### Table of formation energy, effective electron mass and mean nearest-neighbour distance for crystals that contain antimony

Quantum ESPRESSO 7.5 calculations with PBE gave the formation energy, effective electron mass and mean nearest-neighbour distance of the 9 crystals that contain antimony tabulated below.

| crystal | structure | formation energy (eV/atom) | electron mass (mₑ) | mean nearest-neighbour distance (Å) |
|---|---|---|---|---|
| B3SbAsP | P3m1 | 0.0946 | 0.334 | 2.0498 |
| Ag6BiSbSe6 | R3 | -0.1457 | 0.383 | 2.6180 |
| Na2SbH2Cl | Pm | -0.5233 | 0.189 | 2.2549 |
| Ba4NaSb3O | I4/mcm | -1.3294 | 0.490 | 2.8693 |
| Cs3SbAsCl9 | P3m1 | -1.4241 | 0.716 | 2.8046 |
| SiSb2O7 | P6_3/m | -1.4480 | 0.447 | 1.8318 |
| LiSbO3 | R-3 | -1.6200 | 0.437 | 2.0228 |
| NbSbO5 | Cc | -1.9317 | 0.793 | 1.9262 |
| Ba6Na2BiSbO12 | R-3 | -2.1573 | 0.725 | 2.2902 |

The effective electron mass mostly falls as the formation energy rises, being smaller in crystals whose formation energy is higher. Against this, Ba4NaSb3O has a higher formation energy than LiSbO3 (-1.3294 eV/atom against -1.6200 eV/atom) but a larger effective electron mass (0.490 mₑ against 0.437 mₑ).